Calculated band gap and effective hole mass of crystals that contain tantalum

For each of 9 crystals that contain tantalum the table gives band gap and effective hole mass from vdW-DF-C09 calculations run in SIESTA 5.4.2. Structures were relaxed beforehand with PBEsol.

```
crystal	structure	band gap (eV)	hole mass (mₑ)
TaNbV2O10	Pm	0.74	2.101
Li4TaAlO6	Amm2	3.11	2.012
La2TaNbO8	C2	3.61	1.998
YTaSiGeO8	I-4	3.40	1.553
YTaSi2O8	I-4	3.36	1.502
Ba2TaAlO6	P4/mmm	0.78	1.354
Ta2Zn3CdN6	C2	1.48	1.246
LuTaGe2O6	Fm-3m	1.15	0.976
Ta2ZnCd3N6	C2/m	0.94	0.542
```

La2TaNbO8 has the largest band gap in the table (3.61 eV), and TaNbV2O10 has the smallest band gap (0.74 eV). No consistent trend links effective hole mass and band gap in these data.